## Crystals that contain palladium: elastic constant C12, Debye temperature and volume per atom

I ran PET-OMat-S calculations in UPET 0.3.1 for 16 crystals that contain palladium. The table gives their elastic constant C12, Debye temperature and volume per atom.

```
crystal                C12 (GPa)  elastic Debye temperature (K)  volume per atom (Å³)
CuPd3Sn4 (P-3m1)              80                            186                20.368
In4NiPd (P4/mmm)              55                            217                21.354
Mn3Pd3AsP2 (P-6)             110                            247                14.713
CuPdSn (I4/mmm)               88                            250                17.144
LuPdSb (half-Heusler)         65                            256                23.089
NiPdGe2 (Pmm2)               116                            281                14.728
Zr2Pd (I4/mmm)                92                            281                20.133
Mn2PdIr (P4/mmm)             116                            315                14.662
CoNi4Pd5 (P-6m2)             140                            335                13.320
CoNiPd2 (P3m1)               140                            341                13.289
CaPd4O8 (R-3m)                81                            346                14.529
MnFe3Pd4 (I4/mmm)             64                            347                14.095
Fe5Co3Pd2 (P4/mmm)           114                            404                12.441
Al4CuPd (P4/mmm)              31                            408                16.968
CoNi6Pd (P4/mmm)             159                            449                11.398
Co2Ni3Pd (P3m1)              131                            450                11.696
```

CoNi6Pd comes out with the highest elastic constant C12, 159 GPa. At the other end is Al4CuPd, with 31 GPa. Crystals with a higher elastic constant C12 mostly have a smaller volume per atom. It is a tendency, not a strict rule. Compare Zr2Pd with MnFe3Pd4. Zr2Pd has the higher elastic constant C12 of the two, 92 GPa against 64 GPa. Its volume per atom is still larger, 20.133 Å³ against 14.095 Å³. The 5 crystals that contain cobalt have a mean elastic constant C12 of 137 GPa. The others average 82 GPa. Similar elastic constant C12 doesn't mean similar volume per atom here. CuPd3Sn4 and CaPd4O8 have 80 GPa and 81 GPa for the first, and 20.368 Å³ and 14.529 Å³ for the second.